Calculated lattice parameter a and minimum direct gap of crystals of space group P-4 that contain selenium

Here we look at 6 crystals of space group P-4 that contain selenium. Their lattice parameter a and minimum direct gap were calculated in GPAW with PBEsol, and the table below shows the results.

| crystal | a (Å) | minimum direct gap (eV) |
|---|---|---|
| ZnHgSiSe2S2 | 5.303 | 1.4 |
| Ti3SnSe8 | 5.642 | 1.0 |
| Ge3SnSe8 | 5.802 | 1.3 |
| Si3SnSe8 | 5.826 | 1.6 |
| Hf3SnSe8 | 5.893 | 1.5 |
| Na6AsPSe8 | 7.254 | 0.6 |

For this set of crystals, the lattice parameter a neither rises nor falls in any recognisable way with the minimum direct gap. The lattice parameter a is largest for Na6AsPSe8, at 7.254 Å, and smallest for ZnHgSiSe2S2, at 5.303 Å.